Below are electron affinity, minimum direct gap and ionisation energy of 8 sheets that contain selenium, calculated with PBEsol using GPAW 26.7.0. The crystal structures used here were relaxed with r2SCAN+D3(BJ) first.

```
crystal,form,electron affinity (eV),minimum direct gap (eV),ionisation energy (eV)
WMoSe3S,2 layers,3.77,1.54,4.91
Hf3SeS5,3 layers,5.20,1.49,6.18
MoSe2,2 layers,4.01,1.42,5.20
Pt2SnSe4S2,2 layers,4.52,1.28,5.78
MoTeSe,4 layers,4.49,1.20,4.95
BiSbTeSe2,single layer,4.62,1.17,5.45
HfSeS,3 layers,5.23,0.59,5.76
ZrPtSn2Se8,2 layers,5.44,0.42,5.81
```

The minimum direct gap and the electron affinity tend to move in opposite directions: larger minimum direct gap, smaller electron affinity. An exception: Hf3SeS5 has a larger minimum direct gap than MoTeSe (1.49 eV, 1.20 eV), and still its electron affinity is larger (5.20 eV, 4.49 eV). Mean minimum direct gap: 1.39 eV for the 3 crystals that contain molybdenum, 0.99 eV for the others.